### Calculated Fermi velocity and density of states near the Fermi level of crystals of two elements

Using Elk and WC+SOC, we calculated the Fermi velocity and density of states near the Fermi level for 11 crystals of two elements, and the table shows the results. These calculations start from structures that had already been relaxed with another method, r2SCAN. Mean atomic masses need no calculations of this kind, since the formula fixes them.

| crystal | mean Fermi velocity (×10⁵ m/s) | mean atomic mass (u) | DOS within 0.2 eV of the Fermi level (states/eV per atom) |
|---|---|---|---|
| GaP (rock salt) | 8.268 | 50.35 | 0.530 |
| VIr (P4/mmm) | 4.226 | 121.58 | 1.119 |
| AuPd (CsCl type) | 4.110 | 151.69 | 0.774 |
| HfIr (P4/mmm) | 4.978 | 185.36 | 0.774 |
| AuPt (CsCl type) | 4.341 | 196.03 | 0.714 |
| GeSn (P3m1) | 9.528 | 95.67 | 0.498 |
| NiAu (CsCl type) | 2.362 | 127.83 | 1.310 |
| Cd2Pb (antifluorite) | 8.755 | 144.01 | 0.299 |
| InSn (P3m1) | 9.455 | 116.76 | 0.489 |
| CrIr (P4/mmm) | 4.096 | 122.11 | 0.960 |
| TiP (rock salt) | 5.054 | 39.42 | 0.664 |

There is a clear tendency here for a higher density of states near the Fermi level to come with a lower Fermi velocity. Not every crystal fits. GeSn has a density of states near the Fermi level of 0.498 states/eV per atom and Cd2Pb one of 0.299 states/eV per atom, so the density of states near the Fermi level of GeSn is higher. Yet the Fermi velocity of GeSn is higher: 9.528 ×10⁵ m/s against 8.755 ×10⁵ m/s.